# Calculated density of states near the Fermi level and mean nearest-neighbour distance of crystals of space group P-6m2

Calculated density of states near the Fermi level and mean nearest-neighbour distance are given for 15 crystals of space group P-6m2. The calculations used rSCAN and were run in VASP. The mean atomic mass requires no calculation beyond the formula of each crystal.

```
crystal    DOS within 0.2 eV of the Fermi level (states/eV per atom)  mean atomic mass (u)  mean nearest-neighbour distance (Å)
Nb3MoN4                                                        0.269                    54                                2.188
HfTaN2                                                         0.315                    97                                2.217
Nb4WC2N3                                                       0.348                    62                                2.226
VWSb2                                                          0.392                   120                                2.715
Hf2W3N5                                                        0.402                    98                                2.191
WMoSb2                                                         0.425                   131                                2.726
TaNb4C2N3                                                      0.434                    62                                2.236
TaW2N3                                                         0.442                    98                                2.200
HfVN2                                                          0.443                    64                                2.136
Pd4GeSn                                                        0.444                   103                                2.628
Nb4VC2N3                                                       0.493                    49                                2.204
W2MoN3                                                         0.539                    84                                2.167
TaWSb2                                                         0.652                   152                                2.748
NbWSb2                                                         0.689                   130                                2.751
ScNbN2Cl2                                                      0.768                    39                                2.148
```

The mean nearest-neighbour distance ranges from 2.136 Å for HfVN2 to 2.751 Å for NbWSb2. Crystals with a larger mean nearest-neighbour distance tend to have a higher mean atomic mass as well, though not in every case. The tendency does not hold for TaNb4C2N3 compared with Hf2W3N5. With a larger mean nearest-neighbour distance (2.236 Å, against 2.191 Å for Hf2W3N5), TaNb4C2N3 has a lower mean atomic mass, 62 u against 98 u.